Table of net spin moment per atom and density of states near the Fermi level for crystals of space group P4/mmm that contain nickel

Calculations with PBEsol in the unnamed code gave the net spin moment per atom and density of states near the Fermi level of 7 crystals of space group P4/mmm that contain nickel. The table shows the results.

| crystal | net moment per atom (μB) | DOS within 0.2 eV of the Fermi level (states/eV per atom) |
|---|---|---|
| Ni8AsC | 0.17 | 1.42 |
| Ni5Pd2Pt | 0.55 | 1.59 |
| Fe4CoNi5 | 1.47 | 0.72 |
| FeNi2Ge | 0.59 | 0.74 |
| Cr5Ni4Pt | 0.18 | 1.35 |
| Mn2ZnNi | 1.79 | 0.59 |
| Ti4NiRu5 | 0.13 | 0.78 |

The net spin moment per atom tends to fall as the density of states near the Fermi level rises. When the density of states near the Fermi level is higher, the net spin moment per atom is mostly smaller. Ni5Pd2Pt and Ti4NiRu5 break the pattern. The density of states near the Fermi level is 1.59 states/eV per atom for Ni5Pd2Pt and 0.78 states/eV per atom for Ti4NiRu5. The net spin moment per atom is 0.55 μB for Ni5Pd2Pt and 0.13 μB for Ti4NiRu5, so that of Ni5Pd2Pt is larger. The net spin moment per atom ranges from 0.13 μB for Ti4NiRu5 to 1.79 μB for Mn2ZnNi.